Crystals of space group Cm, calculated mean nearest-neighbour distance and formation energy

For 10 crystals of space group Cm, the mean nearest-neighbour distance and formation energy given below were calculated with PBEsol, using GPAW. Values of the mean atomic mass were not calculated but follow from the composition stated in the formula.

\begin{tabular}{lrrr}
\hline
crystal & mean nearest-neighbour distance (Å) & formation energy (eV/atom) & mean atomic mass (u) \\
\hline
Si3Ge13 & 2.4208 & 0.02 & 64.3 \\
Ga4BiSb3 & 2.6559 & -0.08 & 106.6 \\
CdHg2S3 & 2.5342 & -0.36 & 101.6 \\
Al4Co3 & 2.3890 & -0.34 & 40.7 \\
ZrTiPb2Se6 & 2.5369 & -0.75 & 102.7 \\
Al5CoNi & 2.5040 & -0.21 & 36.1 \\
TaNb3VN5 & 2.1508 & -1.32 & 58.1 \\
TaW2Mo2 & 2.7277 & -0.09 & 148.1 \\
Cu6Te5Se & 2.4935 & -0.01 & 91.5 \\
HfSi5Ge5C & 2.2493 & 0.10 & 57.8 \\
\hline
\end{tabular}

Crystals with a larger mean nearest-neighbour distance generally have a higher mean atomic mass as well. Al5CoNi and TaNb3VN5 are one exception. Al5CoNi has the larger mean nearest-neighbour distance of the two, 2.5040 Å compared with 2.1508 Å, while its mean atomic mass, 36.1 u, is lower than that of TaNb3VN5, 58.1 u.